Films that contain lanthanum: calculated density of states near the Fermi level and work function

Using the unnamed code with r2SCAN+SOC, I calculated the density of states near the Fermi level and work function of 12 films that contain lanthanum, as listed below. The geometries came from an earlier relaxation with PBEsol.

| crystal | crystal structure | film | DOS within 0.2 eV of the Fermi level (states/eV per atom) | work function (eV) |
|---|---|---|---|---|
| LaPt2SiGe(010) | – | 11 Å, La at the surface | 0.403 | 4.1 |
| LaPbSe2(110) | – | 8 Å, Pb at the surface | 0.418 | 3.9 |
| La3Lu2Pt10Si5Ge5(010) | – | 11 Å, Lu at the surface | 0.443 | 4.5 |
| La3Sc2Pt10Si5Ge5(010) | – | 11 Å, Sc at the surface | 0.459 | 4.6 |
| LaSi2(100) | I4_1/amd | 10.7 Å | 0.489 | 3.5 |
| LaYSe2(110) | – | 8 Å, Y at the surface | 0.538 | 2.9 |
| LaSe(110) | – | 8 Å, La at the surface | 0.572 | 2.4 |
| LaLuSe2(110) | – | 8 Å, Lu at the surface | 0.591 | 3.2 |
| La2Al2I(11-20) | P6_3/mmc | 8.7 Å | 0.657 | 3.3 |
| LaAg2(110) | Imma | 6.0 Å | 0.902 | 3.3 |
| AcLaAg2(111) | – | 9 Å, Ag at the surface | 1.165 | 3.0 |
| Ac3La(111) | – | 9 Å, Ac at the surface | 1.820 | 3.0 |

The work function and the density of states near the Fermi level tended to move in opposite directions: where the work function was larger, the density of states near the Fermi level was mostly lower. LaAg2(110) and LaYSe2(110) did not fit this. The work function of LaAg2(110) was larger (3.3 eV against 2.9 eV), but its density of states near the Fermi level was higher, 0.902 states/eV per atom against 0.538 states/eV per atom.